## Table of electron affinity, ionisation energy and minimum direct gap for films with (110) faces

The table lists the electron affinity, ionisation energy and minimum direct gap of 9 films with (110) faces. I calculated all values with r2SCAN+rVV10 in VASP 6.6.1. The geometries come from a prior relaxation carried out with PBEsol.

| crystal | crystal structure | film | electron affinity (eV) | ionisation energy (eV) | minimum direct gap (eV) |
|---|---|---|---|---|---|
| MgO(110) | rock salt | 8.9 Å | 2.33 | 4.885 | 2.6 |
| PbSe(110) | rock salt | 8.6 Å | 3.52 | 4.830 | 1.4 |
| AlSb(110) | zinc blende | 13.1 Å | 4.26 | 5.086 | 1.5 |
| AgCl(110) | rock salt | 21.2 Å | 4.28 | 5.626 | 1.4 |
| ScPO4(110) | I4_1/amd | 9.3 Å | 3.42 | 8.245 | 4.9 |
| Al3Sb2P(110) | – | 13 Å, P at the surface | 4.30 | 5.139 | 0.8 |
| InAs(110) | – | 9 Å, As at the surface | 4.00 | 5.164 | 1.2 |
| InSb(110) | – | 9 Å, Sb at the surface | 3.82 | 4.763 | 1.1 |
| RbH(110) | rock salt | 8.4 Å | 0.59 | 3.311 | 3.1 |

Crystals with a larger minimum direct gap mostly have a smaller electron affinity. An exception to this is AgCl(110). Its minimum direct gap (1.4 eV) is larger than that of InSb(110) (1.1 eV), yet its electron affinity (4.28 eV) is larger than the 3.82 eV of InSb(110).